All 10 crystals that contain copper in the table were run with PBEsol in the unnamed code, and the columns give minimum optical phonon frequency, bulk modulus and formation energy.

| crystal | min. optical phonon at Γ (cm⁻¹) | bulk modulus (GPa) | formation energy (eV/atom) |
|---|---|---|---|
| CuScO2 (R-3m) | 134 | 148.93 | −2.414 |
| AlGaCu2O4 (R-3m) | 62 | 174.77 | −1.737 |
| CuO (wurtzite) | 73 | 151.35 | −0.442 |
| Al4GaCu5 (P4/mmm) | 77 | 124.34 | −0.134 |
| Cu2SiSnP4 (I-4) | 92 | 92.10 | −0.084 |
| CuAuSn (R-3m) | 34 | 101.61 | −0.034 |
| Cu4AuSn (F-43m) | 49 | 138.62 | −0.012 |
| CuGeAsTe (R3m) | 45 | 64.44 | −0.004 |
| Ti2CuAg (P3m1) | 75 | 117.86 | 0.075 |
| In2CuAg (Pmm2) | 36 | 77.21 | 0.105 |

There is a tendency for formation energy and bulk modulus to move in opposite directions: where the formation energy is higher, the bulk modulus is usually lower. Cu4AuSn goes against this: its formation energy is higher than that of Cu2SiSnP4 (−0.012 eV/atom against −0.084 eV/atom), yet its bulk modulus is higher, 138.62 GPa against 92.10 GPa. Of all entries, In2CuAg shows the highest formation energy, 0.105 eV/atom, and CuScO2 the lowest, −2.414 eV/atom. The 3 crystals that contain oxygen have a mean formation energy of −1.531 eV/atom, the others one of −0.013 eV/atom. Some of the crystals listed exist only on paper, and calculations of this kind do not settle whether all of them can be made.